Below are elastic constant C13, refractive index and bulk modulus for 10 crystals of three elements. All numbers come from PBEsol calculations run in VASP 6.6.1.

| crystal | structure | C13 (GPa) | long-wavelength refractive index | bulk modulus (GPa) |
|---|---|---|---|---|
| AlInO3 | P6_3/mmc | 138.64 | 1.99 | 197 |
| Sc4InN5 | I4/m | 120.37 | 3.17 | 205 |
| AlBN2 | P3m1 | 114.96 | 2.22 | 253 |
| ScAsO4 | I4_1/amd | 114.54 | 2.06 | 156 |
| Si3Ge3N8 | R3 | 114.30 | 2.27 | 229 |
| Hf2SN2 | P-3m1 | 104.15 | 2.98 | 181 |
| LaLuO3 | P3m1 | 90.92 | 2.15 | 137 |
| ZnBeS2 | P-4m2 | 67.49 | 2.40 | 88 |
| LiYSe2 | R-3m | 23.35 | 2.68 | 46 |
| Rb3NbO8 | I-42m | 15.40 | 1.69 | 32 |

- Plotted against each other, bulk modulus and refractive index show no clear pattern for these crystals.
- The refractive index ranges from 1.69 for Rb3NbO8 to 3.17 for Sc4InN5.
- The 4 crystals that contain oxygen have a mean refractive index of 1.97. The others average 2.62.